**Results for films that contain oxygen: band gap and ionisation energy**

We calculate the band gap and ionisation energy of 8 films that contain oxygen with PBE, using CP2K, and collect the results in the table below. We take the crystal structures as relaxed with PBEsol and do not relax them again.

```
crystal           crystal structure    film  band gap (eV)  ionisation energy (eV)
In2O3(100)                     Pbcn  12.0 Å          0.997                     5.9
Sc2O3(0001)                    R-3c   9.4 Å          4.176                     8.2
Al2O3(11-20)                    R-3   9.6 Å          3.704                     7.3
HfTiO4(010)                P2_12_12  10.1 Å          2.887                     6.7
ZrHfO4(001)                    P2_1  10.5 Å          2.375                     3.8
Li2TaNbO6(11-20)                R-3   5.2 Å          3.346                     7.0
CdSnO3(001)                    Pnma   8.2 Å          0.668                     6.6
Mg2CdO3(010)                   Immm   6.7 Å          1.902                     5.0
```

- The band gap and the ionisation energy tend to move together: where the band gap is larger, the ionisation energy is usually higher too.
- ZrHfO4(001) departs from this tendency. Its band gap is larger than that of CdSnO3(001) (2.375 eV against 0.668 eV), but its ionisation energy is lower (3.8 eV against 6.6 eV).
- The ionisation energy spans from 3.8 eV for ZrHfO4(001) to 8.2 eV for Sc2O3(0001).